**Volume per atom and Poisson's ratio in crystals that contain nickel**

For 6 crystals that contain nickel I computed the volume per atom and Poisson's ratio using EAM as implemented in LAMMPS 22 Jul 2025. The values are collected below.

```
crystal,structure,volume per atom (Å³),Poisson's ratio
Co2Ni9Pt,P-3m1,11.07,0.322
CoNi6Cu,P4/mmm,11.04,0.298
FeNi2Pd,Pmm2,12.23,0.347
Fe2CoNi3Pt2,Pmmm,11.66,0.369
FeCoNiPd,Pmmm,12.31,0.348
FeNiPt2,P3m1,12.92,0.375
```

I see the volume per atom and the Poisson's ratio rising together in most cases: a crystal with a larger volume per atom usually has a higher Poisson's ratio. FeNi2Pd does not fit this: its volume per atom is larger than that of Fe2CoNi3Pt2 (12.23 Å³ against 11.66 Å³), yet its Poisson's ratio is lower (0.347 against 0.369).